This table covers minimum direct gap and effective hole mass for 12 crystals that contain tellurium. The numbers come from calculations. They were run in GPAW with LDA. A separate method was used for the structures. They were relaxed with PBE first. The mean atomic mass comes straight from the chemical formula. It is not part of the calculations.

```
crystal,structure,minimum direct gap (eV),hole mass (mₑ),mean atomic mass (u)
HfTeO4,Cmmm,1.75,2.90,61.68
CdPbTeS,R3m,1.30,0.71,119.82
Mg2TeS,P-4m2,1.57,0.58,52.07
GeTeO4,Cmmm,1.53,0.56,44.04
Mg6TeSe4S,P3m1,1.29,0.49,51.78
ZnPbTeSe,P3m1,1.36,0.48,119.79
MgTe,P6_3mc,2.13,0.43,75.95
Ga2CdTe4,I-4,0.87,0.19,108.89
ZnGa2Te4,I-4,0.86,0.18,102.18
ZnTe,wurtzite,0.92,0.18,96.49
Zn3Te2Se,Imm2,0.70,0.15,88.39
AlGaCu2Te4,I-4,0.39,0.12,91.77
```

The effective hole mass and the minimum direct gap tend to rise together. A larger effective hole mass usually comes with a larger minimum direct gap. Some crystals may not follow. CdPbTeS and MgTe break this trend. CdPbTeS has the larger effective hole mass of the two, 0.71 mₑ against 0.43 mₑ. Yet its minimum direct gap is smaller: 1.30 eV against 2.13 eV. HfTeO4 has the largest effective hole mass in the table, at 2.90 mₑ. AlGaCu2Te4 has the smallest, at 0.12 mₑ.

These calculations do not show whether every crystal here can be made. Some exist only on paper.